**Aluminium vacancies: defect formation energy, maximum shift of a host atom and outward shift of the neighbours**

Listed here are 9 aluminium vacancies with their defect formation energy, maximum shift of a host atom and outward shift of the neighbours. All values were calculated with PBEsol in VASP 6.6.1.

```
crystal      crystal structure                                                      defect  defect formation energy (eV)  max. shift of a host atom (Å)  mean outward shift of neighbours (Å)
AlGaO3                     R-3                                Al vacancy, cell of 39 atoms                         12.21                          0.287                                 0.189
TaAlO4                    C2/m                                Al vacancy, cell of 35 atoms                         13.19                          0.263                                 0.142
LiAlO2                    R-3m                                Al vacancy, cell of 27 atoms                         11.81                          0.139                                 0.124
ScAlInN3                  P3m1                                Al vacancy, cell of 23 atoms                          7.51                          0.171                                 0.142
Mg2Al3InO8                R-3m                                Al vacancy, cell of 27 atoms                         11.74                          0.300                                 0.208
Zr3Ta3Al2C4              P-3m1                                Al vacancy, cell of 35 atoms                          3.52                          0.067                                −0.008
Al4RuOs                   C2/m  Al vacancy (next to 9 Al, 3 Os and 2 Ru), cell of 35 atoms                          3.06                          0.250                                −0.036
InAlSb2                   P3m1                                Al vacancy, cell of 35 atoms                          2.06                          1.131                                −0.377
Al2Ru                   I4/mmm                                Al vacancy, cell of 26 atoms                          2.82                          0.169                                −0.021
```

No clear connection between outward shift of the neighbours and maximum shift of a host atom appears in these data.